A table of mean nearest-neighbour distance, formation energy and density for crystals of space group R-3m

For 11 crystals of space group R-3m we calculated the mean nearest-neighbour distance, formation energy and density with r2SCAN+D3(BJ), using VASP, and the results are collected in the table below.

| crystal | mean nearest-neighbour distance (Å) | formation energy (eV/atom) | density (g/cm³) |
|---|---|---|---|
| Bi2Sb2O3 | 2.503 | −0.6900 | 8.12 |
| AlAgO2 | 1.958 | −2.2581 | 6.37 |
| Nb2CS2 | 2.335 | −1.1016 | 5.51 |
| Sc2Te2S | 2.779 | −1.6372 | 4.83 |
| In2Te3 | 2.933 | −0.3725 | 6.59 |
| LiAgCl2 | 2.602 | −1.3697 | 4.16 |
| LiAuCl2 | 2.599 | −0.9713 | 6.12 |
| NbS2 | 2.471 | −1.2346 | 4.41 |
| Bi2Sb2Se3 | 2.901 | −0.3038 | 7.18 |
| As2Te2Se | 2.800 | −0.0469 | 6.08 |
| Bi2Sb2S3 | 2.812 | −0.3227 | 6.51 |

The largest mean nearest-neighbour distance in the table belongs to In2Te3, at 2.933 Å, while AlAgO2 has the smallest, at 1.958 Å. There is a general tendency for the formation energy to be higher where the mean nearest-neighbour distance is larger. Sc2Te2S and Bi2Sb2O3 run against this tendency. Although the mean nearest-neighbour distance of Sc2Te2S is larger, 2.779 Å as against 2.503 Å, its formation energy (−1.6372 eV/atom) is lower than that of Bi2Sb2O3 (−0.6900 eV/atom). Replacing one element by its heavier group neighbours raises the mean nearest-neighbour distance at each step: Bi2Sb2O3 2.503 Å, Bi2Sb2S3 2.812 Å, Bi2Sb2Se3 2.901 Å. A similar mean nearest-neighbour distance, 2.779 Å for Sc2Te2S and 2.812 Å for Bi2Sb2S3, does not mean a similar formation energy here: the values are −1.6372 eV/atom and −0.3227 eV/atom.